### Films with (010) faces: calculated surface energy and mean nearest-neighbour distance

In this example we computed the surface energy and mean nearest-neighbour distance of 14 films with (010) faces. Every calculation used PET-OMAD-S and was run in UPET 0.3.1.

<table>
<tr><th>crystal</th><th>crystal structure</th><th>film</th><th>surface energy (J/m²)</th><th>mean nearest-neighbour distance (Å)</th></tr>
<tr><td>CsI3(010)</td><td>Pnma</td><td>17.0 Å</td><td>0.050</td><td>3.13</td></tr>
<tr><td>CuSn4(010)</td><td>Ccce</td><td>12.1 Å</td><td>0.350</td><td>2.72</td></tr>
<tr><td>NbSb2(010)</td><td>C2/m</td><td>3.6 Å</td><td>1.264</td><td>2.68</td></tr>
<tr><td>SnS(010)</td><td>Pnma</td><td>6.0 Å</td><td>0.544</td><td>2.51</td></tr>
<tr><td>GaAlAs2(010)</td><td>Pmc2_1</td><td>13.8 Å</td><td>0.690</td><td>2.43</td></tr>
<tr><td>Ru2SiGe(010)</td><td>Pmn2_1</td><td>11.7 Å</td><td>2.208</td><td>2.43</td></tr>
<tr><td>AlIn2P3(010)</td><td>Imm2</td><td>18.2 Å</td><td>0.728</td><td>2.43</td></tr>
<tr><td>CuSe2(010)</td><td>Pnnm</td><td>6.1 Å</td><td>0.184</td><td>2.41</td></tr>
<tr><td>PdSeS(010)</td><td>P2_1/c</td><td>5.8 Å</td><td>0.455</td><td>2.25</td></tr>
<tr><td>Si4GeC(010)</td><td>Imm2</td><td>5.4 Å</td><td>1.378</td><td>2.14</td></tr>
<tr><td>Zr3MoC4(010)</td><td>C2/m</td><td>6.5 Å</td><td>3.009</td><td>2.10</td></tr>
<tr><td>Ta3CN2(010)</td><td>Imm2</td><td>9.0 Å</td><td>3.465</td><td>2.04</td></tr>
<tr><td>Si2GeN4(010)</td><td>P2_1/m</td><td>5.9 Å</td><td>2.474</td><td>1.69</td></tr>
<tr><td>LiB2C4(010)</td><td>Amm2</td><td>11.8 Å</td><td>3.782</td><td>1.57</td></tr>
</table>

Looking down the surface energy column, we found the largest value for LiB2C4(010) (3.782 J/m²) and the smallest for CsI3(010) (0.050 J/m²). When we sorted the crystals by surface energy, the mean nearest-neighbour distance mostly went the other way: where the surface energy was higher, the mean nearest-neighbour distance was usually smaller. The trend breaks for NbSb2(010) and CuSe2(010). Although the surface energy of NbSb2(010) is higher (1.264 J/m², compared with 0.184 J/m² for CuSe2(010)), the mean nearest-neighbour distance of NbSb2(010) is larger (2.68 Å, compared with 2.41 Å). We split the table into two groups. The 4 crystals that contain carbon had a mean surface energy of 2.909 J/m², and the rest had a mean of 0.895 J/m².